# Crystals that contain aluminium, density, volume per atom and formation energy

Calculated values, SevenNet-0 in SevenNet 0.13.0: density, volume per atom and formation energy for 12 crystals that contain aluminium, one row per crystal.

\begin{tabular}{lrrr}
\hline
crystal & density (g/cm³) & volume per atom (Å³) & formation energy (eV/atom) \\
\hline
AlGaO3 (R3) & 4.91 & 9.79 & -2.391 \\
Al3Si5N9O (Pbcm) & 3.21 & 10.46 & -1.137 \\
Sm2TiAlO6 (R-3) & 6.87 & 11.39 & -3.223 \\
Y2AlGa2N5 (R3m) & 6.00 & 11.47 & -0.809 \\
AlBiO3 (R3) & 7.62 & 12.37 & -1.976 \\
La2YAlO6 (C2/m) & 6.06 & 13.41 & -3.352 \\
Al2Ga2AsN3 (Cm) & 4.64 & 13.87 & -0.443 \\
AlB5Sb6 (Cm) & 5.69 & 19.75 & 0.321 \\
AlInS3 (R-3) & 3.93 & 20.09 & -0.757 \\
Al4AsP3 (P-43m) & 2.67 & 21.46 & -0.611 \\
BaLuAl4Ge4 (P2/m) & 5.14 & 22.96 & -0.364 \\
Ba3Al3SiGe2 (R32) & 4.29 & 28.63 & -0.493 \\
\hline
\end{tabular}

The formation energy of AlB5Sb6, 0.321 eV/atom, is the highest formation energy here, while that of La2YAlO6, -3.352 eV/atom, is the lowest formation energy. Where the volume per atom is larger, the formation energy is usually higher too. The rule is not strict. One exception is La2YAlO6: its volume per atom is larger than that of Al3Si5N9O (13.41 Å³ against 10.46 Å³), yet its formation energy is lower (-3.352 eV/atom against -1.137 eV/atom).